### Distance to the site's neighbours and density of states near the Fermi level of point defects in crystals that contain manganese

In this experiment 7 point defects in crystals that contain manganese were calculated with PBE in Quantum ESPRESSO 7.5, and their distance to the site's neighbours and density of states near the Fermi level are set out below.

| crystal | crystal structure | defect | mean distance to neighbours (Å) | DOS within 0.4 eV of the Fermi level (states/eV per atom) |
|---|---|---|---|---|
| Mn2Co3Ni3 | P-4m2 | 16.7% Zn | 2.5488 | 1.224 |
| MnIr | P4/mmm | Ti-doped, cell of 32 atoms | 2.7026 | 1.044 |
| Mn3Co3Si2 | R-3m | 16.7% Cu | 2.4639 | 0.962 |
| V2Mn | CdI2 type | Ti-doped, cell of 27 atoms | 2.7436 | 0.922 |
| MnNiGe | P6_3/mmc | 25% Al, −2% biaxial strain in the (0001) plane | 2.3111 | 0.661 |
| VMn | CsCl type | 25% Mo | 2.5411 | 0.568 |
| MnNi2Sb | Heusler | 25% Li | 2.6752 | 0.446 |

The distance to the site's neighbours and the density of states near the Fermi level show no evident connection here.